Point defects in crystals that contain bismuth compared by defect formation energy and maximum shift of a host atom

Using VASP 6.6.1 at the PBE level, we computed the defect formation energy and maximum shift of a host atom of 11 point defects in crystals that contain bismuth. The table collects these results.

```json
[
  {"crystal": "CuBiTeO", "crystal structure": "P4/nmm", "defect": "Bi-on-Te antisite, cell of 32 atoms", "defect formation energy (eV)": 1.05, "max. shift of a host atom (Å)": 0.05},
  {"crystal": "Bi3SbTe4SeS", "crystal structure": "–", "defect": "Sb-on-Bi antisite (next to 1 Se and 5 Te), sheet, cell of 20 atoms", "defect formation energy (eV)": 0.24, "max. shift of a host atom (Å)": 0.15},
  {"crystal": "BiSbTe2Se", "crystal structure": "–", "defect": "Bi-on-Se antisite, sheet, cell of 20 atoms", "defect formation energy (eV)": 1.85, "max. shift of a host atom (Å)": 0.19},
  {"crystal": "La5Bi3", "crystal structure": "P6_3/mcm", "defect": "La interstitial, cell of 33 atoms", "defect formation energy (eV)": 1.67, "max. shift of a host atom (Å)": 2.71},
  {"crystal": "BiSbO4", "crystal structure": "C2/c", "defect": "Bi-on-Sb antisite, cell of 36 atoms", "defect formation energy (eV)": 2.35, "max. shift of a host atom (Å)": 0.14},
  {"crystal": "Sr4Bi3", "crystal structure": "I-43d", "defect": "Sr vacancy, cell of 27 atoms", "defect formation energy (eV)": 1.39, "max. shift of a host atom (Å)": 0.49},
  {"crystal": "CuBiSeO", "crystal structure": "P4/nmm", "defect": "Se vacancy, cell of 31 atoms", "defect formation energy (eV)": 2.23, "max. shift of a host atom (Å)": 0.29},
  {"crystal": "ZnSnBi2", "crystal structure": "R3m", "defect": "Bi vacancy (next to 3 Sn and 1 Zn), cell of 27 atoms", "defect formation energy (eV)": 1.46, "max. shift of a host atom (Å)": 0.61},
  {"crystal": "GaIn2BiO6", "crystal structure": "R3", "defect": "Bi-on-In antisite (site 1 of 2), cell of 30 atoms", "defect formation energy (eV)": 1.16, "max. shift of a host atom (Å)": 0.17},
  {"crystal": "Zr4Co4BiSb3", "crystal structure": "P-43m", "defect": "Co interstitial, cell of 25 atoms", "defect formation energy (eV)": 1.71, "max. shift of a host atom (Å)": 0.08},
  {"crystal": "Zr5Bi3As", "crystal structure": "P6_3/mcm", "defect": "As vacancy, cell of 35 atoms", "defect formation energy (eV)": 1.31, "max. shift of a host atom (Å)": 0.20}
]
```

The maximum shift of a host atom is largest for the La interstitial in La5Bi3, at 2.71 Å, and smallest for the Bi-on-Te antisite in CuBiTeO, at 0.05 Å. The maximum shift of a host atom does not follow the defect formation energy in any recognisable way in this set. Each defect is neutral, and its energy is taken with the pure elements as the source and sink of atoms.